The table below lists mean nearest-neighbour distance and effective hole mass for 11 crystals that contain zinc. All values were calculated with AM05 in SIESTA.

```
crystal       structure  mean nearest-neighbour distance (Å)  hole mass (mₑ)
Mg3ZnSi2O8         R-3m                                1.791            1.37
Zn5CdO6              Cm                                1.983            0.39
MgZn6CdO8            Pm                                1.989            0.64
MgZn5Cd2O8           Pm                                1.991            0.45
Mg4ZnSnO6         P-3m1                                2.162            1.62
ZnS         zinc blende                                2.340            0.37
Zn2CdS3            P3m1                                2.372            0.41
Zn5Hg3S8           P3m1                                2.376            0.37
Zn2HgS3            P3m1                                2.377            0.32
Zn2CdHgS4            Cm                                2.393            0.30
ZnCdSe2             R3m                                2.516            0.20
```

Crystals with a larger effective hole mass mostly have a smaller mean nearest-neighbour distance. Mg4ZnSnO6 and Zn5CdO6 do not fit. With 1.62 mₑ against 0.39 mₑ, Mg4ZnSnO6 has the larger effective hole mass. Its mean nearest-neighbour distance, 2.162 Å, is nonetheless larger than that of Zn5CdO6, 1.983 Å. The mean nearest-neighbour distance ranges from 1.791 Å for Mg3ZnSi2O8 to 2.516 Å for ZnCdSe2.